## Calculated density, volume per atom and density of states near the Fermi level of crystals that contain yttrium

What follows is a table of 6 crystals that contain yttrium with their density, volume per atom and density of states near the Fermi level, each value calculated with r2SCAN+SOC in VASP 6.6.1.

```
crystal   structure  density (g/cm³)  volume per atom (Å³)  DOS within 0.2 eV of the Fermi level (states/eV per atom)
YSe       rock salt             5.84                  23.9                                                        0.5
YSb       rock salt             5.84                  29.9                                                        0.1
YBi       rock salt             7.86                  31.5                                                        0.1
YRh       CsCl type             7.97                  20.0                                                        0.5
YPb3     Cu3Au type            10.27                  28.7                                                        0.5
YPt3     Cu3Au type            16.27                  17.2                                                        0.7
```

The density of states near the Fermi level and the volume per atom broadly run against each other here, so that a higher density of states near the Fermi level usually comes with a smaller volume per atom.